Calculated density, mean nearest-neighbour distance and density of states near the Fermi level for crystals that contain nickel

Listed here are 9 crystals that contain nickel together with their density, mean nearest-neighbour distance and density of states near the Fermi level. The values were computed with PBEsol in Quantum ESPRESSO. The column for mean atomic mass is obtained from the formula of each crystal and not from the calculations.

| crystal | structure | mean atomic mass (u) | density (g/cm³) | mean nearest-neighbour distance (Å) | DOS within 0.2 eV of the Fermi level (states/eV per atom) |
|---|---|---|---|---|---|
| Sc6NiTe2 | P-62m | 64.8 | 5.153 | 2.82 | 1.28 |
| CoNiB2 | Amm2 | 34.8 | 7.507 | 1.93 | 0.51 |
| CoNi2Pd3Si3 | I-4m2 | 64.4 | 7.617 | 2.39 | 0.66 |
| Ni2SbBr | P-6m2 | 79.8 | 7.750 | 2.57 | 0.48 |
| LaNi2As2 | P4/nmm | 81.2 | 8.104 | 2.54 | 0.41 |
| Fe3Ni2 | R-3m | 57.0 | 8.584 | 2.40 | 1.15 |
| CoNi2PdGe4 | Pm | 71.7 | 8.723 | 2.35 | 0.31 |
| In2Ni3Pd | P-6m2 | 85.4 | 8.975 | 2.53 | 0.86 |
| HfGaNi2 | Heusler | 91.4 | 11.245 | 2.60 | 0.70 |

The highest density in the table is that of HfGaNi2, at 11.245 g/cm³, and the lowest is that of Sc6NiTe2, at 5.153 g/cm³. A higher density mostly goes together with a higher mean atomic mass in this table.

Against the tendency, Fe3Ni2 shows a higher density than Sc6NiTe2 (8.584 g/cm³ against 5.153 g/cm³) together with a lower mean atomic mass (57.0 u against 64.8 u). Sc6NiTe2 is the less dense of the two even though its atoms are heavier. The reason is that they take up more room, with a volume per atom of 20.896 Å³ against 11.024 Å³ for Fe3Ni2. Since density is the mean atomic mass divided by the volume per atom, the larger volume outweighs the heavier atoms. Another exception is found for CoNi2PdGe4 and LaNi2As2. Although CoNi2PdGe4 has the higher density (8.723 g/cm³, against 8.104 g/cm³ for LaNi2As2), its mean atomic mass of 71.7 u is lower than that of LaNi2As2, which is 81.2 u. The volume per atom accounts for the density of LaNi2As2 falling below that of CoNi2PdGe4 despite its heavier atoms: 16.644 Å³ for LaNi2As2, against 13.641 Å³. As density equals mean atomic mass divided by volume per atom, the extra room more than offsets the additional mass. A nearly equal density (7.507 g/cm³ for CoNiB2, 7.617 g/cm³ for CoNi2Pd3Si3) does not bring an equal mean atomic mass here: the values are 34.8 u and 64.4 u.